**Calculated elastic constant C12, Young's modulus and Poisson's ratio for crystals that contain tellurium**

Below you will find 10 crystals that contain tellurium with their elastic constant C12, Young's modulus and Poisson's ratio, all of them computed with rev-vdW-DF2 in VASP.

\begin{tabular}{lrrrr}
\hline
crystal & structure & C12 (GPa) & Young's modulus (GPa) & Poisson's ratio \\
\hline
FeCoTe2 & P-4m2 & 34.66 & 65 & 0.2267 \\
GaInTe2 & P-6m2 & 16.58 & 34 & 0.2512 \\
NbWTe4 & P-6m2 & 33.72 & 66 & 0.2257 \\
TiTe2 & CdI2 type & 21.37 & 57 & 0.2311 \\
MoTeS & P6\_3mc & 40.33 & 92 & 0.2060 \\
BiSbTe3 & R3m & 17.83 & 53 & 0.2418 \\
MoTeSe & P6\_3mc & 35.31 & 81 & 0.2056 \\
In2TeSe & P6\_3mc & 16.54 & 31 & 0.2752 \\
NbTeSe & P6\_3mc & 38.68 & 52 & 0.2851 \\
Al2TeSe & R3m & 20.51 & 40 & 0.2500 \\
\hline
\end{tabular}

There is a general tendency for the Young's modulus to fall as the Poisson's ratio rises, though not in every case. This does not hold for NbTeSe and GaInTe2. Although NbTeSe has a higher Poisson's ratio, 0.2851 against 0.2512, its Young's modulus of 52 GPa is higher than the 34 GPa of GaInTe2.